### Computed electron affinity, mean nearest-neighbour distance and band gap of sheets that contain antimony

The table below lists electron affinity, mean nearest-neighbour distance and band gap for 7 sheets that contain antimony, all calculated with PBE+D3 in CP2K.

| crystal | form | electron affinity (eV) | mean nearest-neighbour distance (Å) | band gap (eV) |
|---|---|---|---|---|
| Sb2Te3 | 3 layers | 3.734 | 3.07 | 0.214 |
| BiSbTe2Se | parallel, Te over Te | 4.547 | 3.04 | 0.585 |
| BiSbSe3 | single layer | 4.989 | 2.86 | 0.657 |
| Sb2Se3 | 2 layers | 4.980 | 2.86 | 0.314 |
| BiSbS3 | single layer | 5.321 | 2.73 | 0.741 |
| Sb2S3 | 3 layers | 5.256 | 2.72 | 0.451 |
| InBi2SbS6 | single layer | 5.252 | 2.59 | 1.361 |

- The largest electron affinity in the table belongs to BiSbS3 (5.321 eV), the smallest to Sb2Te3 (3.734 eV).
- There is a clear tendency in the table for a larger electron affinity to come with a smaller mean nearest-neighbour distance.
- The tendency does not hold for BiSbS3 compared with InBi2SbS6. Although the electron affinity of BiSbS3 is larger, at 5.321 eV against 5.252 eV, its mean nearest-neighbour distance of 2.73 Å is larger than the 2.59 Å of InBi2SbS6.
- Among the crystals that contain sulfur, 3 in number, the mean electron affinity is 5.276 eV. For the other crystals it is 4.562 eV.